Calculated distance to the site's neighbours and substitution energy for point defects in crystals that contain hafnium

We consider 12 point defects in crystals that contain hafnium. Their distance to the site's neighbours and substitution energy were calculated with SevenNet at the SevenNet-0 level and are listed below.

| crystal | crystal structure | defect | mean distance to neighbours (Å) | substitution energy (eV) |
|---|---|---|---|---|
| HfSnO4 | Pmn2_1 | Bi-doped, cell of 24 atoms | 2.25 | 2.3 |
| HfCoNiSi2 | C2/m | Ge-doped, cell of 30 atoms | 2.33 | 0.7 |
| ZrHf2TiO8 | I-4 | Bi-doped, cell of 24 atoms | 2.36 | 7.7 |
| ZrHfN2 | P-6m2 | F-doped, cell of 36 atoms | 2.42 | −0.1 |
| HfSe2 | – | Pt-doped, sheet, cell of 36 atoms | 2.58 | 3.6 |
| HfC | I4/mmm | O-doped, +0.5% biaxial strain in the (001) plane, cell of 32 atoms | 2.38 | −3.9 |
| ZrHfC2 | R-3m | F-doped, cell of 28 atoms | 2.48 | −3.3 |
| ZrHfTiGeO8 | I-4 | Nb-doped, cell of 48 atoms | 2.16 | 3.3 |
| Hf3TiC4 | R-3m | N-doped, cell of 32 atoms | 2.28 | −2.1 |
| HfN | NiAs type | F-doped, −3% biaxial strain in the (0001) plane, cell of 36 atoms | 2.35 | 0.3 |
| Sr2HfRuO6 | I4/m | K-doped, cell of 30 atoms | 2.91 | 2.6 |
| Sc3HfN4 | Pm-3m | O-doped, cell of 32 atoms | 2.30 | −2.1 |

The substitution energy does not follow the distance to the site's neighbours in any evident way here. The 3 crystals that contain carbon have a mean substitution energy of −3.1 eV, while the others have one of 2.0 eV. With distance to the site's neighbours values of 2.36 Å and 2.35 Å, Bi-doped ZrHf2TiO8 and F-doped HfN are close in this respect. Their substitution energies, 7.7 eV and 0.3 eV, are not. The substitution energy ranges from −3.9 eV for O-doped HfC to 7.7 eV for Bi-doped ZrHf2TiO8. Only neutral defects are treated, and the exchange of atoms is taken with respect to the pure elements.